### Density, volume per atom and longitudinal speed of sound of crystals that contain aluminium

We calculated the density, volume per atom and longitudinal speed of sound of 14 crystals that contain aluminium with MACE-MPA-0+D3(BJ), using MACE, and collected the results in the table.

```
crystal,density (g/cm³),volume per atom (Å³),longitudinal speed of sound (km/s)
AlGaIn3N5 (R3m),6.2,13.7,5.6
LuAl2GaO6 (Cm),5.9,11.2,6.6
AlInCu2O4 (Pnnm),5.8,12.0,6.2
Al3InO6 (Pc),5.2,9.2,8.4
AlGa5Sb2As4 (P1),5.2,24.6,4.5
Sc2Al2InN5 (I4/mmm),5.2,10.6,8.8
YAl2GaO6 (R3),5.1,10.1,7.7
Al3In3Sb3As2P (Cm),4.9,27.7,4.3
ScAlCu2O4 (C2/m),4.8,11.4,7.0
GaAlAs2 (P3m1),4.5,22.9,5.3
Al4GaAs5 (I-4),4.0,22.8,5.8
Al3GaS6 (R3),3.3,17.3,7.0
Al3BP2N2 (P-4m2),3.0,12.7,8.8
Al2AsPO8 (I-4),2.5,15.9,4.3
```

Compare the longitudinal speed of sound and volume per atom columns: a higher longitudinal speed of sound tends to go with a smaller volume per atom. An exception is Al3BP2N2: its longitudinal speed of sound is higher than that of LuAl2GaO6 (8.8 km/s against 6.6 km/s), yet its volume per atom is larger (12.7 Å³ against 11.2 Å³). GaAlAs2 and Al2AsPO8 also break the trend. Of the two, GaAlAs2 has the higher longitudinal speed of sound, 5.3 km/s compared with 4.3 km/s, yet its volume per atom, 22.9 Å³, is larger than that of Al2AsPO8, 15.9 Å³.